What this table holds is the degree of spin polarisation near the Fermi level, net spin moment per atom and density of states near the Fermi level of 8 crystals of space group P6_3/mmc. None of it is measured: every value comes from PBEsol calculations run in FLEUR.

| crystal | degree of spin polarisation (%) | net moment per atom (μB) | DOS within 0.2 eV of the Fermi level (states/eV per atom) |
|---|---|---|---|
| EuCuSb | 96.59 | 2.3 | 1.1 |
| MnFeSi | 7.77 | 0.9 | 0.7 |
| Co3Mo | 0.16 | 0.2 | 0.8 |
| TiAg3 | 21.78 | 0.2 | 1.1 |
| SmAgO2 | 100.00 | 1.2 | 1.3 |
| Co | 63.95 | 1.6 | 0.9 |
| KSmO2 | 95.71 | 1.2 | 1.5 |
| LiSmO2 | 100.00 | 1.2 | 1.4 |

The density of states near the Fermi level and the degree of spin polarisation near the Fermi level go the same way on the whole, in that the higher the one, the higher the other, as a rule rather than without fail. The tendency does not hold for every pair. KSmO2 has the higher density of states near the Fermi level (1.5 states/eV per atom against 1.3 states/eV per atom for SmAgO2), yet its degree of spin polarisation near the Fermi level of 95.71 % is lower than that of SmAgO2, at 100.00 %. Of all the crystals here, the density of states near the Fermi level is highest for KSmO2 (1.5 states/eV per atom) and lowest for MnFeSi (0.7 states/eV per atom).